**Comparing crystals that contain gallium by longitudinal speed of sound and Debye temperature**

The table below lists the longitudinal speed of sound and Debye temperature of 12 crystals that contain gallium, all calculated with MACE-MPA-0+D3(BJ) in MACE.

| crystal | structure | longitudinal speed of sound (km/s) | elastic Debye temperature (K) |
|---|---|---|---|
| Ga5AsP4 | Cm | 5.643 | 371.97 |
| GaIn3As2P2 | Amm2 | 4.468 | 255.43 |
| Ga3In2As5 | Cm | 4.241 | 249.15 |
| GaBP2 | P3m1 | 6.632 | 472.62 |
| ScGaO3 | C2/m | 7.349 | 565.21 |
| YGaO3 | P3m1 | 5.106 | 360.74 |
| AlGa2InO6 | Cm | 6.136 | 456.70 |
| GaInP2 | P3m1 | 5.163 | 317.74 |
| MgGa2In2CdO8 | Pm | 5.839 | 396.59 |
| Ga3InSb4 | P-43m | 3.822 | 214.66 |
| Al2Ga4Sb3P3 | Pmm2 | 5.049 | 314.49 |
| Al2Ga3InAs6 | C222 | 4.861 | 293.53 |

On the whole, the Debye temperature and the longitudinal speed of sound go up together: a higher Debye temperature tends to come with a higher longitudinal speed of sound. The trend breaks for YGaO3 and GaInP2. YGaO3 has a Debye temperature of 360.74 K and GaInP2 one of 317.74 K, yet the longitudinal speed of sound is 5.106 km/s for YGaO3 and 5.163 km/s for GaInP2, so lower for YGaO3.